**Computed shear modulus, elastic constant C12, elastic constant C11 and longitudinal speed of sound for a set of crystals of space group Fm-3m**

For each of 11 crystals of space group Fm-3m, the workflow calculated the shear modulus, elastic constant C12, elastic constant C11 and longitudinal speed of sound with MACE-MPA-0, using MACE 0.3.16. The results are collected in the following table.

```
crystal    shear modulus (GPa)  C12 (GPa)  C11 (GPa)  longitudinal speed of sound (km/s)
Rb2SeBr6                  4.89        8.4         16                                 2.1
Sr2TiNbO6                89.26       97.3        314                                 7.4
Sr2HfFeO6                60.19       77.5        168                                 5.4
FeW3                     99.27      221.5        382                                 4.9
Cd2SiSnO6                26.71      139.3        285                                 5.6
Na2PtH6                  19.40       23.4         56                                 3.8
LiPb2IO6                 22.38       71.5        113                                 3.8
Sr2ZnTeO6                61.01       88.9        182                                 5.9
Ba2TiSiO6               117.33      139.0        281                                 7.5
FeNi6Pt                  95.11      176.6        294                                 5.7
Sc6In2O                  46.79       51.8        114                                 5.4
```

In general, a higher shear modulus goes along with a higher elastic constant C11 in these crystals, with some exceptions. A counterexample appears with Ba2TiSiO6 and Sr2TiNbO6: with 117.33 GPa against 89.26 GPa, Ba2TiSiO6 has the higher shear modulus, and still its elastic constant C11 is lower, at 281 GPa compared with 314 GPa. If the crystals that contain iron are taken separately, their 3 values of shear modulus average 84.86 GPa, whereas the others average 48.47 GPa.